**Calculated ionisation energy and electron affinity for films that contain oxygen**

We calculated the ionisation energy and electron affinity of 11 films that contain oxygen with HSEsol, using VASP, and the results are collected in the table. Before these calculations, the structures had been relaxed with a different method, PBEsol.

```
crystal	crystal structure	film	ionisation energy (eV)	electron affinity (eV)
TiGeO4(100)	Pmn2_1	4.4 Å	7.739	5.234
TiO2(100)	Pbcn	4.5 Å	9.002	4.356
Ag2O(111)	Pn-3m	5.4 Å	6.068	4.415
KBrO3(11-20)	R3m	8.9 Å	7.698	2.027
TiSiN2O(010)	Cc	8.7 Å	5.980	2.971
Cu2O(111)	Pn-3m	7.3 Å	5.842	3.839
ScZnAlO4(11-20)	R3m	6.5 Å	6.514	2.362
Al2CO(11-20)	P-6m2	6.9 Å	5.901	2.630
Sc2BiSBrO3(101)	–	7 Å, S at the surface	7.219	3.315
TaInO4(001)	P2/c	7.8 Å	7.778	3.554
SiO2(100)	rutile	18.9 Å	9.958	3.488
```

We see no systematic link between the electron affinity and the ionisation energy among these crystals.